Formation energy, density and volume per atom of crystals of space group Pm that contain silicon

For 8 crystals of space group Pm that contain silicon, the table gives the formation energy, density and volume per atom as obtained from PBEsol calculations carried out with VASP. Not all of these crystals are necessarily possible to make, and calculations like these do not settle the matter. Some of them exist only on paper.

```
crystal,formation energy (eV/atom),density (g/cm³),volume per atom (Å³)
Si5GeP8,0.03,2.75,19.855
Ti2Mo2Si3Ge,-0.41,6.23,14.818
MgCdCu4Si2Se8,-0.44,5.13,21.818
Pt2Ir2SiGe3,-0.54,13.71,15.455
HfNb2NiSi4,-0.57,7.50,14.820
Hf2TiNiSi4,-0.62,7.83,15.267
CoPtSi2,-0.72,9.83,13.100
ZrHfSi2,-0.96,7.96,16.994
```

- The formation energy ranges from -0.96 eV/atom for ZrHfSi2 to 0.03 eV/atom for Si5GeP8.
- As a rule, though not always, a crystal with a higher formation energy has a lower density.
- The trend does not hold for Pt2Ir2SiGe3 and Hf2TiNiSi4. With -0.54 eV/atom, Pt2Ir2SiGe3 has the higher formation energy (against -0.62 eV/atom for Hf2TiNiSi4), but its density is higher: 13.71 g/cm³ against 7.83 g/cm³.